Density and volume per atom for a set of crystals of three elements

This file holds density and volume per atom for 19 crystals of three elements. The values come from LDA calculations run in CP2K. The column for mean atomic mass is taken from the formula. No calculation was needed for it.

\begin{tabular}{lrrrr}
\hline
crystal & structure & density (g/cm³) & volume per atom (Å³) & mean atomic mass (u) \\
\hline
MgZn5Te6 & P-31m & 6.684 & 23.12 & 93.1 \\
GaAlN2 & Pca2\_1 & 4.848 & 10.68 & 31.2 \\
Ni3Sn2S2 & R-3m & 7.386 & 15.34 & 68.2 \\
GeSnSe4 & P2/m & 6.127 & 22.91 & 84.5 \\
Ca3SbCl3 & Pm-3m & 2.948 & 28.03 & 49.8 \\
AlAgO2 & P6\_3/mmc & 6.506 & 10.65 & 41.7 \\
CsLaSi4 & C222\_1 & 4.529 & 23.48 & 64.0 \\
Ti2Si3C5 & P3m1 & 3.616 & 11.02 & 24.0 \\
Al3Cu2Ag & P2/m & 6.330 & 13.81 & 52.7 \\
Ga5CuSe8 & P-42m & 5.452 & 22.71 & 74.6 \\
GaCuSe2 & P6\_3/mmc & 5.503 & 21.97 & 72.8 \\
Ga2InP3 & Imm2 & 4.507 & 21.32 & 57.9 \\
TiVGe2 & P4/mmm & 6.540 & 15.49 & 61.0 \\
InAg3O2 & Cmce & 7.371 & 17.66 & 78.4 \\
Si5Ge2Sn & Amm2 & 3.889 & 21.58 & 50.5 \\
In6SbAs5 & P3m1 & 5.728 & 28.64 & 98.8 \\
Ni3Cu3Si2 & Pmm2 & 8.256 & 10.63 & 52.9 \\
TiSnS4 & Pc & 4.417 & 18.47 & 49.1 \\
MgZnTe2 & P3m1 & 4.768 & 30.03 & 86.2 \\
\hline
\end{tabular}

Sorting by mean atomic mass roughly sorts by volume per atom too. Crystals with a higher mean atomic mass mostly have a larger volume per atom. Compare InAg3O2 and Ca3SbCl3. InAg3O2 has the higher mean atomic mass, 78.4 u against 49.8 u. But its volume per atom is smaller, 17.66 Å³ against 28.03 Å³. Ni3Sn2S2 and Si5Ge2Sn also break the trend. Mean atomic mass: 68.2 u for Ni3Sn2S2, 50.5 u for Si5Ge2Sn. Volume per atom: 15.34 Å³ for Ni3Sn2S2, 21.58 Å³ for Si5Ge2Sn. So Ni3Sn2S2 has the higher mean atomic mass but the smaller volume per atom.